For 10 crystals that contain ruthenium, we calculated the density and c-axis Drude plasma energy with PBEsol in Quantum ESPRESSO, and the results are collected below. The mean atomic mass depends only on the formula, so it is not an outcome of the calculations.

| crystal | structure | mean atomic mass (u) | density (g/cm³) | c-axis Drude plasma energy (eV) |
|---|---|---|---|---|
| PtRu | WC type | 148.07 | 17.345 | 6.652 |
| IrRu | P4/nmm | 146.64 | 17.791 | 8.996 |
| RhRu | P4/mmm | 101.99 | 12.623 | 9.508 |
| RhRu | WC type | 101.99 | 12.622 | 7.152 |
| RuMo | R-3m | 98.51 | 11.418 | 7.561 |
| TiRu2Ge | P4/mmm | 80.66 | 9.742 | 2.153 |
| CoRu | WC type | 80.00 | 11.184 | 5.861 |
| NiCuRu | P3m1 | 74.44 | 10.414 | 5.186 |
| TiAl2Ru3 | P-3m1 | 67.51 | 8.310 | 4.125 |
| Al2Ru3Si | P-3m1 | 64.21 | 8.345 | 5.451 |

There is a general tendency here: where the density is higher, the c-axis Drude plasma energy is usually higher as well. One exception is PtRu against RuMo: PtRu has the higher density (17.345 g/cm³ against 11.418 g/cm³), yet its c-axis Drude plasma energy is lower, at 6.652 eV compared with 7.561 eV. In this set, TiRu2Ge has the lowest c-axis Drude plasma energy, at 2.153 eV, and RhRu (P4/mmm) the highest c-axis Drude plasma energy, at 9.508 eV.